Calculated values of band gap and ionisation energy for 8 films with (100) faces are collected in the table. All calculations used PBE+rVV10L and were run in VASP. Geometries come from a separate, earlier relaxation with PBEsol.

```
crystal          crystal structure                    film  band gap (eV)  ionisation energy (eV)
KMgBi(100)                       –   7 Å, K at the surface          0.326                    3.64
SiGe3Sn2(100)                 Imm2         8.3 Å, H-capped          0.444                    4.41
AlGa2SbAs2(100)               Imm2                   8.3 Å          0.693                    4.77
Ca2SnO4(100)                  Pbam                   8.6 Å          1.568                    5.63
KMg3Tl2Bi3(100)                  –  7 Å, Tl at the surface          0.237                    4.42
AlGaInAs3(100)                Imm2                   8.2 Å          0.934                    5.00
LiInO2(100)               I4_1/amd                  10.8 Å          1.880                    5.50
Ga3SbAs2(100)                 Imm2                   8.3 Å          0.813                    4.80
```

Crystals with a higher ionisation energy tend to have a larger band gap as well. The trend does not hold for Ca2SnO4(100) relative to LiInO2(100). The ionisation energy is higher for Ca2SnO4(100) (5.63 eV) than for LiInO2(100) (5.50 eV), while the band gap is smaller for Ca2SnO4(100) (1.568 eV) than for LiInO2(100) (1.880 eV).